Below are the mean nearest-neighbour distance, density and shear modulus of 6 crystals with the zinc-blende structure. All values come from RPBE calculations run in the unnamed plane-wave code.

```
crystal  mean nearest-neighbour distance (Å)  density (g/cm³)  shear modulus (GPa)
LaAs                                   2.976             4.37                  5.0
InAs                                   2.709             5.15                 24.3
GaAs                                   2.513             4.91                 38.8
AlAs                                   2.499             3.52                 39.5
SiGe                                   2.443             3.73                 55.2
BAs                                    2.096             5.02                122.6
```

Sorted by mean nearest-neighbour distance, the crystals stand in exactly the reverse order of that by shear modulus.